Calculated density, formation energy and mean nearest-neighbour distance of crystals of three elements

We consider 10 crystals of three elements. Their density, formation energy and mean nearest-neighbour distance, given in the table, are results of rev-vdW-DF2 calculations carried out in VASP.

```
crystal   structure  density (g/cm³)  formation energy (eV/atom)  mean nearest-neighbour distance (Å)
Nb4Te7Se         Pm              7.1                      -0.484                                 2.74
Tl2ICl         Amm2              6.7                      -0.947                                 3.14
PbSnS2       Pmn2_1              6.3                      -0.610                                 2.70
NbReS4        P-6m2              6.1                      -0.829                                 2.44
Pd2NCl        P-6m2              6.1                       0.671                                 2.13
In4Se3S        P3m1              5.2                      -0.507                                 2.64
CrMoO6       P2_1/m              4.1                      -1.865                                 1.71
Co2BrCl5       Amm2              3.6                      -0.748                                 2.26
ScB3N4           Pm              3.4                      -1.098                                 1.56
Mg3ICl5        P31m              2.8                      -1.932                                 2.54
```

- A higher density is generally accompanied by a larger mean nearest-neighbour distance in this table.
- The tendency does not hold in every case. Compare Pd2NCl and Mg3ICl5: the former has the higher density (6.1 g/cm³ against 2.8 g/cm³), but its mean nearest-neighbour distance is smaller (2.13 Å against 2.54 Å).
- The mean nearest-neighbour distance ranges from 1.56 Å for ScB3N4 to 3.14 Å for Tl2ICl.